**Ionisation energy, electron affinity and band gap, films that contain potassium**

Table lists 8 films that contain potassium with ionisation energy, electron affinity and band gap, calculated with PBEsol in GPAW 26.7.0.

| crystal | crystal structure | film | ionisation energy (eV) | electron affinity (eV) | band gap (eV) |
|---|---|---|---|---|---|
| KHS(010) | P2_1/m | 9.7 Å | 4.9 | 1.790 | 3.15 |
| K4ZnAs2(11-20) | R-3m | 8.5 Å | 2.9 | 2.616 | 0.27 |
| KBrO4(001) | I4_1/a | 13.0 Å | 7.6 | 4.499 | 3.11 |
| KHgSe(001) | – | 7 Å, K at the surface | 3.3 | 2.342 | 0.97 |
| Cs2RbKS6(010) | Cm | 11.4 Å | 4.5 | 3.060 | 1.42 |
| KGaF4(100) | I-4m2 | 14.9 Å | 8.5 | 3.865 | 4.68 |
| K2HgO2(100) | I4/mmm | 5.8 Å | 3.1 | 2.497 | 0.58 |
| KSr2AsI2(11-20) | P-6m2 | 9.0 Å | 3.2 | 2.447 | 0.76 |

Of all entries, KGaF4(100) has the largest band gap and K4ZnAs2(11-20) the smallest (4.68 eV and 0.27 eV). Crystals with a larger band gap mostly have a higher ionisation energy as well. Exception: KHS(010) has the larger band gap (3.15 eV vs 3.11 eV for KBrO4(001)), but its ionisation energy is lower (4.9 eV vs 7.6 eV).